**Entropy at 298 K, bulk modulus, mean nearest-neighbour distance and Grüneisen parameter of crystals of space group P-43m that contain tellurium**

The table below lists 6 crystals of space group P-43m that contain tellurium. For each crystal it gives the entropy at 298 K, bulk modulus, mean nearest-neighbour distance and Grüneisen parameter. All values were calculated with PBEsol in VASP.

| crystal | entropy at 298 K (J/(K·mol of atoms)) | bulk modulus (GPa) | mean nearest-neighbour distance (Å) | Grüneisen parameter at 300 K |
|---|---|---|---|---|
| BeHg3Te4 | 46.46 | 46.04 | 2.5980 | 0.8 |
| Zn3HgTe4 | 43.91 | 47.95 | 2.6589 | 0.8 |
| Cd4Te3Se | 46.45 | 43.86 | 2.7205 | 0.5 |
| Hg4Te3Se | 52.59 | 44.05 | 2.7409 | 0.5 |
| Cd3HgTe4 | 48.85 | 41.53 | 2.8127 | 0.6 |
| CdHg3Te4 | 51.71 | 41.78 | 2.8176 | 0.6 |

- Let us start with the bulk modulus. Zn3HgTe4 has the highest bulk modulus in the table, at 47.95 GPa. Cd3HgTe4 has the lowest, at 41.53 GPa.
- The mean nearest-neighbour distance and the bulk modulus tend to move in opposite directions. Where the mean nearest-neighbour distance is larger, the bulk modulus is usually lower. A few crystals may not follow this.
- Be careful with this trend. For Zn3HgTe4, the mean nearest-neighbour distance is 2.6589 Å and the bulk modulus is 47.95 GPa. For BeHg3Te4, the mean nearest-neighbour distance is 2.5980 Å and the bulk modulus is 46.04 GPa. Here the larger mean nearest-neighbour distance comes with a bulk modulus that is higher.
- The table contains 3 crystals that contain cadmium. For these, the mean bulk modulus comes to 42.39 GPa. For all others it comes to 46.01 GPa.